**Comparing crystals that contain nitrogen by linear thermal expansion coefficient at 300 K, mean nearest-neighbour distance and longitudinal speed of sound**

For 16 crystals that contain nitrogen, the table gives the linear thermal expansion coefficient at 300 K, mean nearest-neighbour distance and longitudinal speed of sound as calculated with PBEsol. The calculations were run in VASP 6.6.1.

| crystal | linear thermal expansion at 300 K (×10⁻⁶/K) | mean nearest-neighbour distance (Å) | longitudinal speed of sound (km/s) |
|---|---|---|---|
| TiAlN2 (P4/mmm) | 7 | 2.06 | 10.60 |
| Zr2TaC2N (P-3m1) | 5 | 2.27 | 7.53 |
| YN (rock salt) | 8 | 2.43 | 7.58 |
| Sr2CaBiN (P4/mmm) | 14 | 2.72 | 4.39 |
| ScAlN2 (P-4m2) | 3 | 1.97 | 8.56 |
| Hf2TiC2N (P-3m1) | 6 | 2.23 | 6.99 |
| Sc3AlN4 (Imm2) | 7 | 2.05 | 8.65 |
| Hf2NbC2N (I4mm) | 6 | 2.24 | 6.86 |
| ScInN2 (R3m) | 4 | 2.10 | 6.21 |
| InBPN (R3m) | 5 | 1.81 | 6.78 |
| ScGaInN3 (P3m1) | 11 | 2.21 | 7.16 |
| Al3As2N (Cmc2_1) | 4 | 2.10 | 6.62 |
| ZrInN2 (P4/mmm) | 10 | 2.30 | 6.29 |
| BaSrBrN (P2/m) | 17 | 2.84 | 3.91 |
| Al6PN5 (P31m) | 3 | 1.93 | 9.84 |
| TiAlN2 (I-42d) | 4 | 1.92 | 8.95 |

In this table, a larger mean nearest-neighbour distance mostly goes along with a larger linear thermal expansion coefficient at 300 K. One exception is Zr2TaC2N compared with TiAlN2 (P4/mmm): its mean nearest-neighbour distance is larger, 2.27 Å against 2.06 Å, but its linear thermal expansion coefficient at 300 K of 5 ×10⁻⁶/K is smaller than the 7 ×10⁻⁶/K of TiAlN2 (P4/mmm). If only the 6 crystals that contain aluminium are considered, the mean linear thermal expansion coefficient at 300 K is 5 ×10⁻⁶/K. The remaining crystals give a mean of 9 ×10⁻⁶/K.